## Gold vacancies: defect formation energy, outward shift of the neighbours and maximum shift of a host atom

For 11 gold vacancies, the defect formation energy, outward shift of the neighbours and maximum shift of a host atom were calculated with MACE-MPA-0 using MACE. The results are given below.

| crystal | crystal structure | defect | defect formation energy (eV) | mean outward shift of neighbours (Å) | max. shift of a host atom (Å) |
|---|---|---|---|---|---|
| CaAu5 | F-43m | Au vacancy (16-fold site), cell of 23 atoms | -0.16 | 0.00 | 0.00 |
| CdAu3 | Cu3Au type | Au vacancy, cell of 31 atoms | 0.25 | -0.06 | 0.13 |
| Au | fcc | Au vacancy, cell of 26 atoms | 0.45 | -0.06 | 0.06 |
| AuO | C2/c | Au vacancy (next to 2 O), cell of 31 atoms | 0.50 | -0.07 | 0.09 |
| CuAu5Sn6 | P-3m1 | Au vacancy (site 3 of 3), cell of 35 atoms | 0.52 | -0.11 | 0.15 |
| HfAu2 | I4/mmm | Au vacancy, cell of 26 atoms | 0.84 | -0.06 | 0.18 |
| MnAu2 | I4/mmm | Au vacancy, cell of 26 atoms | 0.84 | -0.06 | 0.14 |
| ScAu3 | P6_3/mmc | Au vacancy, cell of 23 atoms | 0.96 | -0.04 | 0.09 |
| AuPt | P4/mmm | Au vacancy, cell of 31 atoms | 1.17 | -0.06 | 0.11 |
| MnAuSn | half-Heusler | Au vacancy, cell of 23 atoms | 1.17 | -0.20 | 0.30 |
| YAuSn | half-Heusler | Au vacancy, cell of 23 atoms | 1.66 | -0.10 | 0.21 |

The largest maximum shift of a host atom in the table belongs to the Au vacancy in MnAuSn, at 0.30 Å. The smallest maximum shift of a host atom belongs to the Au vacancy in CaAu5, at 0.00 Å. In most cases, a larger outward shift of the neighbours goes with a smaller maximum shift of a host atom. The tendency does not hold for the Au vacancy in HfAu2 and the Au vacancy in AuO. The outward shift of the neighbours of the Au vacancy in HfAu2 is larger, -0.06 Å against -0.07 Å, but its maximum shift of a host atom, 0.18 Å, is larger than that of the Au vacancy in AuO, 0.09 Å. Averaged over the 3 crystals that contain tin, the maximum shift of a host atom is 0.22 Å, against 0.10 Å for the rest.